Here are 8 phosphorus-doped crystals. We calculated their change in volume per atom and distance to the site's neighbours with r2SCAN, using VASP.

```
crystal    crystal structure                     defect  change in volume (%)  mean distance to neighbours (Å)
Ca2Y2As2C              P-6m2  P-doped, cell of 28 atoms                   3.8                             2.72
Mg3BN3                P4/mmm  P-doped, cell of 56 atoms                   3.7                             2.36
BaReO3      cubic perovskite  P-doped, cell of 40 atoms                   2.8                             2.10
Y3C2I                  P-3m1  P-doped, cell of 24 atoms                   2.7                             2.71
Si5Ge                     Cm  P-doped, cell of 36 atoms                  -0.4                             2.35
SiGe                wurtzite  P-doped, cell of 48 atoms                  -0.5                             2.35
Si7Ge                    R3m  P-doped, cell of 32 atoms                  -1.1                             2.35
Pb3O4                   Pbam  P-doped, cell of 28 atoms                  -4.8                             1.76
```

Put the change in volume per atom next to the distance to the site's neighbours. Mostly, when one goes up, so does the other. Here's an exception. The change in volume per atom of P-doped BaReO3, 2.8 %, is larger than the -0.4 % of P-doped Si5Ge. Even so, the distance to the site's neighbours of P-doped BaReO3 is smaller: 2.10 Å, where P-doped Si5Ge has 2.35 Å.